# Crystals of space group C2 and their effective electron mass, mean nearest-neighbour distance and minimum direct gap

We calculated the effective electron mass, mean nearest-neighbour distance and minimum direct gap of 12 crystals of space group C2 with PBE, using VASP, and the results are collected in the table. The mean atomic mass is not a calculated result. It follows directly from the formula.

```
crystal     electron mass (mₑ)  mean nearest-neighbour distance (Å)  minimum direct gap (eV)  mean atomic mass (u)
Lu2TaNbO8                 3.26                               1.9598                      3.8                 62.65
LaScSi2O7                 2.48                               1.7490                      4.8                 32.00
K6TaNbS16                 1.13                               2.4111                      0.9                 42.56
Li6TaNbO16                0.94                               1.6971                      2.3                 23.81
Cs2BiAsO4                 0.89                               2.2228                      2.4                 76.71
RbAgBi2O4                 0.75                               2.1667                      2.2                 84.41
Si2SnO6                   0.61                               1.6688                      3.4                 30.10
Si2SnS6                   0.50                               2.1790                      1.6                 40.80
In3B5N8                   0.40                               1.5897                      2.2                 31.91
Cd4Sb6ICl                 0.26                               2.8071                      1.1                111.88
Ag6TeSI2                  0.09                               2.6879                      0.5                106.07
Al2Ga3Sb5                 0.02                               2.6928                      0.3                 87.19
```

The minimum direct gap spans from 0.3 eV for Al2Ga3Sb5 up to 4.8 eV for LaScSi2O7. On the whole, crystals with a larger effective electron mass also have a larger minimum direct gap, though the pattern is not without exceptions. One exception is K6TaNbS16 compared with Si2SnO6. Although the effective electron mass of K6TaNbS16 is larger, at 1.13 mₑ against 0.61 mₑ, its minimum direct gap of 0.9 eV is smaller than the 3.4 eV of Si2SnO6.